# Table: band gap and mean nearest-neighbour distance of crystals that contain scandium

The following 13 crystals that contain scandium were calculated with r2SCAN in VASP 6.6.1. The table gives their band gap and mean nearest-neighbour distance.

```
crystal       structure  band gap (eV)  mean nearest-neighbour distance (Å)
ScZn          CsCl type          0.000                                2.888
Y3ScIn2N6          Pmmm          0.797                                2.364
Sc8Te3Se5          Imm2          0.000                                2.747
Sc2AlSi2         P4/mbm          0.000                                2.547
ScGeSbTe2Se2      I-4m2          0.000                                2.828
Y3ScO6              R-3          5.173                                2.154
ScTaGe2O6         Fm-3m          1.944                                2.146
LuScIn2O6         I-42m          2.256                                2.120
Sc2SnTe           I-42d          0.561                                2.834
MgSc2          P6_3/mmc          0.000                                3.037
Y3Sc4N7             R3m          0.377                                2.328
ScInN2           Pna2_1          2.390                                2.120
Ba2ScTaO6          Pmm2          1.739                                2.160
```

Crystals with a larger band gap tend to have a smaller mean nearest-neighbour distance, though not without exception. The tendency does not hold for Sc2SnTe and Sc2AlSi2. Although Sc2SnTe has a larger band gap (0.561 eV against 0.000 eV), its mean nearest-neighbour distance is larger (2.834 Å against 2.547 Å).

Whether each of these crystals can actually be made is not shown by such calculations, and some exist only on paper.